The table below lists the band gaps of 7 crystals that contain arsenic, as calculated with PBE in GPAW. The crystal structures used here had previously been relaxed with PBEsol. Mean atomic masses were derived from the formulas and are not outputs of the calculations.

| crystal | structure | mean atomic mass (u) | band gap (eV) |
|---|---|---|---|
| Al4SbAsP2 | Pm | 45.82 | 0.6 |
| GaAl3As4 | Amm2 | 56.29 | 1.2 |
| Ga2AsN | P-4m2 | 57.09 | 0.0 |
| Al3InSb2As2 | Pmm2 | 73.64 | 0.4 |
| AlGa7Sb3As5 | Pm | 78.43 | 0.2 |
| In8SbAs6P | Pmm2 | 95.05 | 0.0 |
| SrAu2As2 | P4/nmm | 126.28 | 0.0 |

When the crystals are compared in pairs, the one with the higher mean atomic mass usually has the smaller band gap. A counterexample is AlGa7Sb3As5, whose mean atomic mass (78.43 u) is higher than that of Ga2AsN (57.09 u) but whose band gap (0.2 eV) is larger than the value for Ga2AsN (0.0 eV). The mean atomic mass hardly distinguishes GaAl3As4 from Ga2AsN, at 56.29 u and 57.09 u, whereas their band gaps differ markedly, 1.2 eV against 0.0 eV.